## Crystals of space group Cmmm: minimum optical phonon frequency and volume per atom

Here are 14 crystals of space group Cmmm with their minimum optical phonon frequency and volume per atom. These values come from PET-MAD-S 1.6+D3(BJ) calculations run in UPET. The mean atomic mass column needs no calculation at all, since the formula fixes it.

```
crystal      mean atomic mass (u)  min. optical phonon at Γ (cm⁻¹)  volume per atom (Å³)
SrZnH2F2                     32.2                             −910                 14.43
AuSbF4                       65.8                             −245                 17.96
ZrTiO4                       33.8                             −191                 11.53
TaBiF8                       54.2                             −174                 13.20
KAl2AgF8                     29.4                             −110                 12.34
AuBiCl4                      91.3                             −107                 28.83
ZnCdH2F2                     36.3                              −85                 11.45
Rb2Ca2BrCl5                  50.8                              −74                 31.34
K2Ca2BrCl5                   41.6                              −74                 31.22
InAuF4                       64.6                              −63                 16.60
Cs2Ca2BrCl5                  60.3                              −52                 31.91
AuBiBr4                     120.9                              −48                 33.10
Sc3GaN4                      32.6                               84                 10.76
Sc3AlN4                      27.2                              197                 10.44
```

In this set, Sc3AlN4 has the highest minimum optical phonon frequency, 197 cm⁻¹, and SrZnH2F2 the lowest, −910 cm⁻¹. In this table I can't see any clear relation between minimum optical phonon frequency and volume per atom. The mean minimum optical phonon frequency is −264 cm⁻¹ for the 6 crystals that contain fluorine and −33 cm⁻¹ for all the others.

In the phonon table, a negative frequency is how an imaginary frequency is reported. An imaginary mode tells you that the structure is not stable in this form.